**Crystals of space group R3m that contain nitrogen: shear modulus, minimum optical phonon frequency, maximum zone-centre phonon frequency without LO shift and elastic constant C33**

The table lists the shear modulus, minimum optical phonon frequency, maximum zone-centre phonon frequency without LO shift and elastic constant C33 of 9 crystals of space group R3m that contain nitrogen. All values were calculated with SevenNet-l3i5 in SevenNet.

| crystal | shear modulus (GPa) | min. optical phonon at Γ (cm⁻¹) | max. phonon at Γ, no LO shift (cm⁻¹) | C33 (GPa) |
|---|---|---|---|---|
| TiWN | 59 | 131.4 | 510 | 365.2 |
| ZnGeN2 | 73 | 121.4 | 755 | 295.3 |
| MgRuN2 | 22 | 115.5 | 587 | 173.1 |
| Ti2GaN | 62 | 104.2 | 488 | 278.9 |
| HfTi3VN5 | 115 | 95.7 | 604 | 424.2 |
| Ga3In2N5 | 67 | 60.1 | 649 | 299.3 |
| AlInSbN | 15 | 57.3 | 601 | 105.5 |
| Ti2NbCr2N5 | 73 | 55.2 | 651 | 321.4 |
| Hf4CrCN4 | 71 | 54.2 | 566 | 283.4 |

The elastic constant C33 is highest for HfTi3VN5, 424.2 GPa, and lowest for AlInSbN, 105.5 GPa. The shear modulus and the elastic constant C33 tend to rise together. A higher shear modulus usually comes with a higher elastic constant C33. Not every pair fits. For ZnGeN2 the shear modulus is 73 GPa and the elastic constant C33 is 295.3 GPa. For TiWN they are 59 GPa and 365.2 GPa. The elastic constant C33 of ZnGeN2 is lower, although its shear modulus is higher.